For 15 crystals of space group R-3m, the transverse speed of sound and longitudinal speed of sound were computed with LDA using CP2K 2026.2, and the results are given in the table.

| crystal | transverse speed of sound (km/s) | longitudinal speed of sound (km/s) |
|---|---|---|
| ZnSiN2 | 4.652 | 8.52 |
| ScInN2 | 4.160 | 7.37 |
| SiGe | 3.897 | 6.43 |
| Ca3ZnO4 | 3.733 | 7.16 |
| YInN2 | 3.521 | 6.46 |
| Ge2TeS | 2.948 | 4.79 |
| As3P | 2.897 | 4.77 |
| CaGe2 | 2.863 | 4.83 |
| Sn2TeS | 2.348 | 4.04 |
| KScTe2 | 2.212 | 3.79 |
| RbKSn2O3 | 2.197 | 3.79 |
| Pb2TeS | 1.975 | 3.44 |
| In2SbP | 1.972 | 3.94 |
| AlCd | 1.604 | 3.86 |
| CaHgO2 | 1.591 | 3.93 |

Of the crystals listed, ZnSiN2 has the highest transverse speed of sound, at 4.652 km/s, and CaHgO2 has the lowest, at 1.591 km/s. As a rule, though with some exceptions, the transverse speed of sound is higher for crystals whose longitudinal speed of sound is higher. Compared with KScTe2, In2SbP has a higher longitudinal speed of sound (3.94 km/s versus 3.79 km/s) but a lower transverse speed of sound (1.972 km/s versus 2.212 km/s), contrary to the general pattern. CaHgO2 likewise departs from the trend. Its longitudinal speed of sound (3.93 km/s) is higher than that of Pb2TeS (3.44 km/s), while its transverse speed of sound, at 1.591 km/s, is lower than the 1.975 km/s of Pb2TeS. For the series Ge2TeS 2.948 km/s, Sn2TeS 2.348 km/s, Pb2TeS 1.975 km/s, whose members differ only in one element taken from successive periods of the same group, the transverse speed of sound decreases at every step. Averaged over the 3 crystals that contain nitrogen, the transverse speed of sound is 4.111 km/s. The remaining crystals give a mean of 2.520 km/s.